Here are calculated elastic constant C13, elastic constant C12 and Poisson's ratio for 13 crystals of space group I4/mmm that contain silicon. The calculations were done with PET-OMat-S in UPET.

```
crystal	C13 (GPa)	C12 (GPa)	Poisson's ratio
NiRu2Si6	154.8	141.5	0.4128
Ir2RuSi6	154.5	129.1	0.3817
Ir3Ru2Si10	153.2	126.8	0.3949
Ni3Ru2Si10	146.4	126.1	0.3945
Ni2RuSi6	141.2	110.0	0.3918
Co4NiSi10	134.7	105.3	0.3248
CoNi4Si10	123.4	98.5	0.3602
ZrCo2Si2	111.6	126.0	0.2613
ThNi2Si2	109.4	93.6	0.2901
WSi2	102.6	153.3	0.2028
W2MoSi6	100.7	139.7	0.1960
ThFe2Si2	89.8	129.1	0.2461
Ti2NiSi6	89.6	75.3	0.2295
```

Elastic constant C13 ranges from 89.6 GPa for Ti2NiSi6 up to 154.8 GPa for NiRu2Si6. Sorting by Poisson's ratio puts the crystals roughly, but not exactly, in order of rising elastic constant C13. One exception is Ni3Ru2Si10: its Poisson's ratio is higher than that of Ir2RuSi6 (0.3945 against 0.3817), yet its elastic constant C13 is lower (146.4 GPa against 154.5 GPa). A further case is ThFe2Si2 compared with WSi2. Its Poisson's ratio is higher (0.2461 versus 0.2028), and still the elastic constant C13 comes out lower for ThFe2Si2, at 89.8 GPa against 102.6 GPa for WSi2.